Calculated values of densities of states near the Fermi level for a set of crystals of space group Cmmm that contain silicon

This table collects 7 crystals of space group Cmmm that contain silicon. Their densities of states near the Fermi level were calculated with GPAW 26.7.0 at the PBEsol level. Structure relaxation was done in an earlier step, using PBE. The mean atomic mass column needs no calculation of its own, since the formula fixes it.

```
crystal     DOS within 0.2 eV of the Fermi level (states/eV per atom)  mean atomic mass (u)
HfTiCo4Si4                                                       0.55                 57.44
HfVCo4Si4                                                        0.61                 57.75
ZrHfCo4Si4                                                       0.54                 61.78
HfNbCo4Si4                                                       0.50                 61.95
HfTaCo4Si4                                                       0.49                 70.75
HfSiSe4                                                          0.18                 87.08
WSiGe                                                            0.20                 94.85
```

The density of states near the Fermi level spans from 0.18 states/eV per atom for HfSiSe4 up to 0.61 states/eV per atom for HfVCo4Si4. The mean atomic mass mostly runs against the density of states near the Fermi level: when the density of states near the Fermi level is higher, the mean atomic mass is usually lower.

An example that goes the other way: the density of states near the Fermi level of HfVCo4Si4 (0.61 states/eV per atom) is higher than that of HfTiCo4Si4 (0.55 states/eV per atom), and still HfVCo4Si4 has a higher mean atomic mass, 57.75 u compared with 57.44 u. Take HfVCo4Si4 0.61 states/eV per atom, HfNbCo4Si4 0.50 states/eV per atom, HfTaCo4Si4 0.49 states/eV per atom: a single element moves down its group from one entry to the next, and the density of states near the Fermi level goes down every time.